This entry recorded the electron affinity, surface energy, ionisation energy and band gap of 8 films with (0001) faces that contain oxygen. All values were calculated at the PBEsol level with VASP.

```
crystal        crystal structure    film  electron affinity (eV)  surface energy (J/m²)  ionisation energy (eV)  band gap (eV)
Cu3AuO2(0001)               R-3m   8.7 Å                   5.091                   0.55                    5.36            0.3
LuInO3(0001)                 R-3   9.8 Å                   1.699                   1.66                    3.84            2.1
Y2O3(0001)                  R-3c  12.4 Å                   1.093                   1.52                    3.45            2.4
Gd2O3(0001)                P-3m1  11.7 Å                   2.862                   0.86                    5.85            3.0
Sc2O3(0001)                P-3m1  16.7 Å                   3.264                   0.61                    6.93            3.7
La2O3(0001)                P-3m1  18.1 Å                   1.614                   0.77                    5.51            3.9
LuOF(0001)                  R-3m   6.2 Å                   2.100                   1.13                    6.50            4.4
CO2(0001)                 P3_221   7.7 Å                   3.924                  -0.72                    9.22            5.3
```

No crystal in the table exceeded Cu3AuO2(0001) in electron affinity, which came to 5.091 eV, and none fell below Y2O3(0001), at 1.093 eV. The crystals with the larger electron affinity generally had the lower surface energy. Compared with La2O3(0001), LuOF(0001) had a larger electron affinity, 2.100 eV against 1.614 eV, but a higher surface energy, 1.13 J/m² against 0.77 J/m², contrary to the tendency.